# Table of densities for crystals of space group P-6m2

The table below lists densities for 9 crystals of space group P-6m2, calculated with PBE in VASP 6.6.1. Unlike the other columns, the mean atomic mass is taken from the formula rather than calculated. Measured volumes are usually slightly smaller than those from PBE, so the calculated densities tend to be slightly too low.

| crystal | density (g/cm³) | mean atomic mass (u) |
|---|---|---|
| RhIr2 | 18.7 | 162.5 |
| Ta3N | 11.8 | 139.2 |
| Rh3Ir2 | 16.1 | 138.6 |
| ScIn2Se2 | 5.3 | 86.5 |
| HfTi2Si2 | 4.6 | 66.1 |
| MgZr2N | 5.1 | 55.2 |
| Al2Cu3 | 6.1 | 48.9 |
| Be3Te | 2.9 | 38.7 |
| Al3B2Sb | 3.7 | 37.4 |

Of all entries, RhIr2 shows the highest density (18.7 g/cm³) and Be3Te the lowest (2.9 g/cm³). There is a tendency for mean atomic mass and density to go up together, with some exceptions. Compare HfTi2Si2 and Al2Cu3: mean atomic mass 66.1 u and 48.9 u, density 4.6 g/cm³ and 6.1 g/cm³. Here the crystal with the higher mean atomic mass has the lower density, against the trend. Although HfTi2Si2 has heavier atoms than Al2Cu3, its density is lower. This comes entirely from the volume per atom, which is 24.03 Å³ for HfTi2Si2 and 13.37 Å³ for Al2Cu3. Density is mean atomic mass divided by that volume, so the extra room more than offsets the extra mass.